Below are maximum atomic spin moment and density of states near the Fermi level of 10 films with (100) faces. All values were calculated with PBEsol in FLEUR. Relaxation of the structures was done earlier, with PBE.

| crystal | crystal structure | film | max. spin moment of an atom (μB) | DOS within 0.2 eV of the Fermi level (states/eV per atom) |
|---|---|---|---|---|
| MnNi3Pt(100) | – | 8 Å, Mn at the surface | 3.8 | 1.199 |
| Fe2Ni2Pt(100) | – | 7 Å, Pt at the surface | 2.9 | 1.113 |
| Fe2Ni3(100) | – | 7 Å, Ni at the surface | 2.8 | 1.135 |
| FeNi6(100) | C2/m | 4.1 Å | 2.8 | 1.540 |
| Co2Cu(100) | C2/m | 9.0 Å | 1.8 | 0.993 |
| AlCo2Ni(100) | I4/mmm | 7.1 Å | 1.5 | 1.368 |
| Ta3V2W5(100) | – | 8 Å, V at the surface | 1.2 | 1.196 |
| Ni3PdPt(100) | – | 8 Å, Pd at the surface | 0.9 | 1.668 |
| Ni2Pt(100) | Immm | 5.3 Å | 0.9 | 1.954 |
| Ni3Pt2(100) | – | 8 Å, Pt at the surface | 0.9 | 1.700 |

A higher density of states near the Fermi level generally goes with a smaller maximum atomic spin moment here, though not in every case. MnNi3Pt(100) and Co2Cu(100) go against this: MnNi3Pt(100) has the higher density of states near the Fermi level (1.199 states/eV per atom against 0.993 states/eV per atom) but the larger maximum atomic spin moment (3.8 μB against 1.8 μB). MnNi3Pt(100) and Ta3V2W5(100) differ little in density of states near the Fermi level, 1.199 states/eV per atom against 1.196 states/eV per atom, yet clearly in maximum atomic spin moment, 3.8 μB against 1.2 μB. The 3 crystals that contain iron have a mean maximum atomic spin moment of 2.8 μB, the rest 1.6 μB.